Here are 19 crystals of space group P1. The columns show density and mean nearest-neighbour distance. These are calculated values. The method is PBE, and the program is Quantum ESPRESSO. The mean atomic mass comes straight from the chemical formula. It is not part of the calculations.

```
crystal	mean atomic mass (u)	density (g/cm³)	mean nearest-neighbour distance (Å)
Cd5Hg3Te6SeS	128	6.161	2.7525
CsCrAsPTe7	108	4.353	2.7149
LiAuS2	67	5.477	2.3908
Ga6AsP4N	53	4.482	2.2197
TiGe3As4O2	60	4.318	2.0838
LaYTa2O8	60	7.908	2.0480
KIO3	43	3.803	2.0441
BaSrLi2B6S12	31	2.305	1.9851
ZrHfTi2O8	41	6.128	1.9225
Li2CuWMoO8	37	5.537	1.8724
Na4MgZnSi2O8	23	2.904	1.8569
Mg3ZnSi4N8	23	3.492	1.8347
NbVZnCdO7	39	4.489	1.8326
TaNb2VO10	41	4.962	1.8155
SiGeSn2O8	39	3.434	1.7941
SiGe3N4O2	33	4.046	1.7466
ZrSi2GeN4O2	31	3.565	1.7287
TiSi2GeN4O2	26	3.240	1.7270
HfTiSi2O8	34	2.943	1.7152
```

Among these crystals, Cd5Hg3Te6SeS has the largest mean nearest-neighbour distance. HfTiSi2O8 has the smallest one. Compare the mean atomic mass with the mean nearest-neighbour distance. Crystals with a higher mean atomic mass mostly have a larger mean nearest-neighbour distance too. This is a tendency, not a rule. Not every pair fits. TaNb2VO10 has the higher mean atomic mass, 41 u compared with 31 u for BaSrLi2B6S12. Its mean nearest-neighbour distance, 1.8155 Å, is smaller than the 1.9851 Å of BaSrLi2B6S12. Measured volumes are usually a bit smaller than those from PBE. Measured densities are correspondingly a bit higher.